Values of elastic constant C12, formation energy and elastic constant C44 are given for 14 crystals that contain oxygen. All were calculated with MACE-MPA-0 in MACE 0.3.16. Some of these crystals exist only on paper, and calculations of this kind do not show which of them can be made.

```json
[
  {"crystal": "Sr2HfPbO6", "structure": "Fm-3m", "C12 (GPa)": 79.7, "formation energy (eV/atom)": -2.65, "C44 (GPa)": 62.97},
  {"crystal": "ZrSO", "structure": "P2_13", "C12 (GPa)": 108.3, "formation energy (eV/atom)": -2.55, "C44 (GPa)": 54.59},
  {"crystal": "SrAl2SnO6", "structure": "P-3m1", "C12 (GPa)": 115.0, "formation energy (eV/atom)": -2.51, "C44 (GPa)": 89.06},
  {"crystal": "Mg3ZnO4", "structure": "P3m1", "C12 (GPa)": 103.5, "formation energy (eV/atom)": -2.46, "C44 (GPa)": 42.00},
  {"crystal": "Sc3GaCu4O8", "structure": "P-3m1", "C12 (GPa)": 79.4, "formation energy (eV/atom)": -2.24, "C44 (GPa)": 22.31},
  {"crystal": "MgGa4CdO8", "structure": "F-43m", "C12 (GPa)": 131.8, "formation energy (eV/atom)": -2.03, "C44 (GPa)": 92.37},
  {"crystal": "SrSnO2", "structure": "R3m", "C12 (GPa)": 75.6, "formation energy (eV/atom)": -2.01, "C44 (GPa)": 28.73},
  {"crystal": "CuSiO3", "structure": "R3c", "C12 (GPa)": 199.4, "formation energy (eV/atom)": -1.71, "C44 (GPa)": 80.39},
  {"crystal": "Mg2Cd2SO3", "structure": "P4/mmm", "C12 (GPa)": 65.4, "formation energy (eV/atom)": -1.49, "C44 (GPa)": 44.94},
  {"crystal": "Al2CO", "structure": "I-42d", "C12 (GPa)": 125.5, "formation energy (eV/atom)": -1.32, "C44 (GPa)": 107.37},
  {"crystal": "Bi2TeO2", "structure": "I4/mmm", "C12 (GPa)": 79.3, "formation energy (eV/atom)": -1.04, "C44 (GPa)": 24.75},
  {"crystal": "Mg3Pb2As2O2", "structure": "I4/mmm", "C12 (GPa)": 62.6, "formation energy (eV/atom)": -1.00, "C44 (GPa)": 29.90},
  {"crystal": "NaPd2O3", "structure": "R-3m", "C12 (GPa)": 48.0, "formation energy (eV/atom)": -0.89, "C44 (GPa)": 4.19},
  {"crystal": "CsAg3O2", "structure": "P-3m1", "C12 (GPa)": 14.0, "formation energy (eV/atom)": -0.50, "C44 (GPa)": 1.53}
]
```

Crystals with a higher elastic constant C12 tend to have a higher elastic constant C44. An exception is Sc3GaCu4O8: its elastic constant C12 is higher than that of Mg2Cd2SO3 (79.4 GPa against 65.4 GPa), but its elastic constant C44 is lower (22.31 GPa against 44.94 GPa).